# Band gap, electron affinity and ionisation energy of films with (110) faces, calculated values

For 9 films with (110) faces, the band gap, electron affinity and ionisation energy given below were calculated at the r2SCAN level using VASP.

| crystal | crystal structure | film | band gap (eV) | electron affinity (eV) | ionisation energy (eV) |
|---|---|---|---|---|---|
| Cs2PtBr6(110) | Fm-3m | 11.3 Å | 1.563 | 5.033 | 6.60 |
| ZnO(110) | zinc blende | 11.3 Å | 1.468 | 4.633 | 6.10 |
| NaNO2(110) | Imm2 | 15.2 Å | 2.763 | 3.230 | 5.99 |
| KCl(110) | CsCl type | 10.6 Å | 5.088 | 0.759 | 5.85 |
| HgS(110) | zinc blende | 10.4 Å | 0.759 | 4.995 | 5.75 |
| SnC(110) | zinc blende | 3.6 Å, H-capped | 3.275 | 1.864 | 5.14 |
| SiGe(110) | Imm2 | 3.4 Å, H-capped | 2.072 | 2.995 | 5.07 |
| InSb(110) | zinc blende | 13.8 Å | 0.786 | 3.952 | 4.74 |
| Al2Ga3N5(110) | – | 8 Å, Al at the surface | 0.287 | 4.370 | 4.66 |

The band gap ranges from 0.287 eV for Al2Ga3N5(110) to 5.088 eV for KCl(110). In general, the band gap is smaller where the electron affinity is larger, although the trend is not strict. The tendency does not hold for Cs2PtBr6(110) and Al2Ga3N5(110). Although Cs2PtBr6(110) has a larger electron affinity (5.033 eV, against 4.370 eV for Al2Ga3N5(110)), its band gap of 1.563 eV is larger than the 0.287 eV of Al2Ga3N5(110).